## Results for crystals of space group Fm-3m: band gaps

Below are the band gaps of 8 crystals of space group Fm-3m. They were calculated with ABINIT, using LDA. These calculations started from structures that had already been relaxed with PBEsol. The mean atomic mass required no calculation. It was determined from the formula of each crystal.

| crystal | mean atomic mass (u) | band gap (eV) |
|---|---|---|
| Sr2ZrHfO6 | 54.09 | 3.5 |
| Rb2KVF6 | 37.50 | 0.0 |
| BaSrTi2O6 | 41.67 | 1.8 |
| Sr2HfTiO6 | 49.76 | 2.5 |
| K2TaAsO6 | 43.01 | 1.9 |
| K2TaSbO6 | 47.69 | 2.5 |
| BaSrHf2O6 | 67.79 | 3.6 |
| K2TaPO6 | 38.61 | 2.8 |

The calculated band gap was largest for BaSrHf2O6 (3.6 eV) and smallest for Rb2KVF6 (0.0 eV). Crystals with a larger band gap mostly had a higher mean atomic mass as well. K2TaPO6 was an exception when compared with K2TaAsO6. Its band gap was larger, 2.8 eV against 1.9 eV, and yet its mean atomic mass was lower, 38.61 u against 43.01 u. Of the entries, 3 contain hafnium. Their mean band gap was 3.2 eV, compared with 1.8 eV for the others. For K2TaPO6 2.8 eV, K2TaAsO6 1.9 eV, K2TaSbO6 2.5 eV, in which one element moved down its group, the band gap did not follow a single direction.